This table holds mean nearest-neighbour distance, density, formation energy and band gap for 16 crystals of space group Cm that contain tellurium, all calculated in VASP at the PBE level. PBE tends to overestimate volumes slightly. Densities are therefore slightly too low. Calculations like these say nothing about synthesis. Some of the crystals listed exist only on paper.

| crystal | mean nearest-neighbour distance (Å) | density (g/cm³) | formation energy (eV/atom) | band gap (eV) |
|---|---|---|---|---|
| Cd4Te3Se | 2.78 | 5.5 | -0.49 | 0.39 |
| Li4SiGeTe6 | 2.62 | 4.0 | -0.52 | 0.77 |
| Hg4Te3Se | 2.81 | 7.4 | -0.16 | 0.00 |
| Cs4Te5Se | 3.15 | 4.4 | -0.76 | 0.49 |
| Ir3Te5Se | 2.62 | 10.0 | -0.30 | 0.00 |
| MgSn3PbTe2Se3 | 2.88 | 6.1 | -0.50 | 0.28 |
| Cd2Pb8Te5S5 | 2.87 | 7.1 | -0.42 | 0.82 |
| Ge2As2Te3S2 | 2.52 | 4.9 | -0.03 | 0.17 |
| MgSn4Te2Se3 | 2.89 | 5.7 | -0.48 | 0.21 |
| Sn3TeSeS | 2.86 | 5.5 | -0.34 | 0.00 |
| Zn6Te5S | 2.57 | 5.3 | -0.49 | 0.75 |
| GeSnSb2Te4Se | 2.86 | 5.8 | -0.13 | 0.00 |
| Ga3SbTe5Se | 2.70 | 5.6 | -0.19 | 0.00 |
| GeSnSb2Te5 | 2.91 | 5.9 | -0.11 | 0.00 |
| Ge2Sb2Te5 | 2.85 | 5.9 | -0.07 | 0.00 |
| Cd5Pb3Te8 | 2.90 | 6.1 | -0.36 | 0.97 |

Mean band gap: 0.73 eV for the 3 crystals that contain cadmium, 0.21 eV for the rest. The table shows band gap falling as formation energy rises. Crystals with a higher formation energy mostly have a smaller band gap. The tendency does not hold for Cd5Pb3Te8 and MgSn3PbTe2Se3. Despite a higher formation energy (-0.36 eV/atom against -0.50 eV/atom), Cd5Pb3Te8 has a larger band gap, 0.97 eV against 0.28 eV.